A computational survey of mean nearest-neighbour distance and surface energy in films that contain gold

The table gives the mean nearest-neighbour distance and surface energy of 10 films that contain gold, all of which I computed at the r2SCAN level using VASP.

| crystal | crystal structure | film | mean nearest-neighbour distance (Å) | surface energy (J/m²) |
|---|---|---|---|---|
| Au4IN(100) | I-4m2 | 7.2 Å | 2.17 | -0.105 |
| Ca2AuN(110) | Cmcm | 10.3 Å | 2.45 | 1.121 |
| Cu3Au(111) | Cu3Au type | 6.4 Å | 2.59 | 1.322 |
| MgAl2AgAu2(11-20) | P-3m1 | 9.0 Å | 2.69 | 0.993 |
| AuPt(11-20) | WC type | 9.7 Å | 2.70 | 1.420 |
| CuAu3(111) | Cu3Au type | 4.6 Å | 2.70 | 0.906 |
| InAg2Au(11-20) | P3m1 | 9.0 Å | 2.80 | 0.618 |
| In2Au(110) | antifluorite | 9.2 Å | 2.84 | 0.657 |
| Ag5Au4(110) | I4/mmm | 6.1 Å | 2.86 | 0.980 |
| LuAu(110) | CsCl type | 7.4 Å | 2.96 | 1.182 |

In these data, knowing the surface energy of a crystal says little about its mean nearest-neighbour distance.